Crystals of two elements, band gap and mean nearest-neighbour distance

I calculated the band gap and mean nearest-neighbour distance of 6 crystals of two elements with PBE+D3(BJ)+SOC in the unnamed plane-wave code, and the table below lists the results. The column with mean atomic mass is taken from the formula, not from any calculation.

\begin{tabular}{lrrrr}
\hline
crystal & structure & mean atomic mass (u) & band gap (eV) & mean nearest-neighbour distance (Å) \\
\hline
AgAu7 & Pmmm & 185.83 & 0.000 & 2.8828 \\
SnO2 & P4\_2/mnm & 50.24 & 0.845 & 2.0758 \\
GeO2 & P4\_2/mnm & 34.88 & 1.409 & 1.8939 \\
TiO2 & P4\_2/mnm & 26.62 & 1.868 & 1.9512 \\
ZrO2 & P4\_2/mnm & 41.07 & 3.604 & 2.1050 \\
SiO2 & P4\_2/mnm & 20.03 & 5.303 & 1.7684 \\
\hline
\end{tabular}

In this set the band gap is smallest for AgAu7 (0.000 eV) and largest for SiO2 (5.303 eV). As a rule, a larger band gap goes with a lower mean atomic mass in this table. An exception I find is ZrO2, whose band gap (3.604 eV) is larger than that of GeO2 (1.409 eV) while its mean atomic mass (41.07 u) is higher than that of GeO2 (34.88 u). I find the band gap decreasing at every step of the series SiO2 5.303 eV, GeO2 1.409 eV, SnO2 0.845 eV.

As a rule, band gaps from PBE+D3(BJ)+SOC fall short of the measured ones.